Point defects in crystals that contain scandium: maximum shift of a host atom and outward shift of the neighbours

For 11 point defects in crystals that contain scandium we have calculated the maximum shift of a host atom and outward shift of the neighbours with SevenNet-0, using SevenNet 0.13.0, and the results are collected in the following table.

```
crystal    crystal structure                                      defect  max. shift of a host atom (Å)  mean outward shift of neighbours (Å)
NaScO2                  R-3m                Na vacancy, cell of 27 atoms                           0.07                                  0.07
Sc3AlC                 Pm-3m                 C vacancy, cell of 39 atoms                           0.08                                 −0.01
Y2ScAlN4                 R3m   N vacancy (next to 6 Y), cell of 31 atoms                           0.08                                  0.07
ScIr2            cubic Laves                Ir vacancy, cell of 23 atoms                           0.08                                 −0.08
Sc2InBiN4             P4/mmm                Bi vacancy, cell of 31 atoms                           0.09                                  0.06
Y2ScInN4                 R3m   N vacancy (next to 6 Y), cell of 31 atoms                           0.09                                  0.08
ScZrTaO6              P4_2nm         Zr-on-Ta antisite, cell of 36 atoms                           0.12                                  0.10
Sc3InN4                 R-3m  Sc vacancy (site 2 of 2), cell of 31 atoms                           0.13                                  0.13
ScGa2InO6                 R3                In vacancy, cell of 39 atoms                           0.21                                  0.15
ScFeO3                   R3c                Fe vacancy, cell of 39 atoms                           0.25                                  0.21
ScFeBi2O6                 R3   O vacancy (site 1 of 2), cell of 29 atoms                           0.26                                  0.13
```

The outward shift of the neighbours tends to follow the maximum shift of a host atom. Crystals whose maximum shift of a host atom is larger mostly show a larger outward shift of the neighbours, though not in every case. Exceptions exist, and the C vacancy in Sc3AlC and the Na vacancy in NaScO2 provide one. Although the C vacancy in Sc3AlC has the larger maximum shift of a host atom of the two, 0.08 Å against 0.07 Å, its outward shift of the neighbours of −0.01 Å is smaller than that of the Na vacancy in NaScO2, 0.07 Å. The maximum shift of a host atom spans a range from 0.07 Å for the Na vacancy in NaScO2 up to 0.26 Å for the O vacancy in ScFeBi2O6.